Calculated volume per atom and lattice parameter c for crystals with the rutile structure

Below are the volume per atom and lattice parameter c of 14 crystals with the rutile structure. All values were calculated with PBE using VASP.

| crystal | volume per atom (Å³) | c (Å) |
|---|---|---|
| FeBr2 | 25.37 | 3.826 |
| GeSe2 | 24.50 | 3.806 |
| FeCl2 | 20.98 | 3.569 |
| FeF2 | 12.46 | 3.350 |
| Hf2N | 15.48 | 3.255 |
| SnO2 | 12.62 | 3.243 |
| CoF2 | 11.96 | 3.236 |
| PdO2 | 11.10 | 3.189 |
| Mg2B | 17.61 | 3.160 |
| TiO2 | 10.68 | 2.968 |
| TaO2 | 12.00 | 2.884 |
| MnO2 | 9.42 | 2.876 |
| V2N | 10.74 | 2.873 |
| WO2 | 11.32 | 2.711 |

The volume per atom ranges from 9.42 Å³ for MnO2 up to 25.37 Å³ for FeBr2. As a rough rule here, the larger the volume per atom, the larger the lattice parameter c. The trend does not hold for Mg2B compared with FeF2. With 17.61 Å³ against 12.46 Å³, Mg2B has the larger volume per atom, but its lattice parameter c of 3.160 Å is smaller than that of FeF2, which is 3.350 Å. A further exception is TaO2 compared with PdO2. Although the volume per atom of TaO2 is larger (12.00 Å³ versus 11.10 Å³), its lattice parameter c is smaller (2.884 Å versus 3.189 Å). The series FeF2 12.46 Å³, FeCl2 20.98 Å³, FeBr2 25.37 Å³ changes one element down a group, and the volume per atom goes up every time.